## The minimum direct gaps of crystals that contain fluorine

We computed the minimum direct gaps of 18 crystals that contain fluorine at the GLLB-SC level in GPAW, and the table gathers the values. The geometries used throughout were relaxed beforehand with r2SCAN, a different method from the one used for the properties. The mean atomic mass listed alongside is simply derived from each formula.

```
crystal           structure  minimum direct gap (eV)  mean atomic mass (u)
KSrCO3F               P-6m2                    8.849                    29
K2SnF6                Fm-3m                   10.169                    35
ScF3                   R-3c                   11.079                    25
SrBrF                P4/nmm                    8.900                    62
MgF2                   Pa-3                   12.643                    21
K2SiF6                Fm-3m                   13.731                    24
NaLiMg2F6              Amm2                   12.900                    19
KZnF3      cubic perovskite                    8.710                    32
TiTl2F6               P-3m1                    5.539                    63
KCaCO3F               P-6m2                    8.744                    23
InF3                   R-3c                    7.892                    43
Ca3PbF8               Pm-3m                    8.821                    40
CsHgF3     cubic perovskite                    4.490                    78
SnPbI2F2               P4mm                    3.300                   103
BeF2                 P6_222                   14.661                    16
K2HfF6                Fm-3m                   12.424                    41
CaClF                P4/nmm                    9.742                    32
Cs2TiF6               P-3m1                    8.081                    48
```

The minimum direct gap is largest for BeF2 (14.661 eV) and smallest for SnPbI2F2 (3.300 eV). On the whole, the minimum direct gap falls as the mean atomic mass rises. One departure concerns K2HfF6 and KCaCO3F. With 41 u, K2HfF6 has a higher mean atomic mass than KCaCO3F with 23 u, but its minimum direct gap is larger: 12.424 eV compared with 8.744 eV.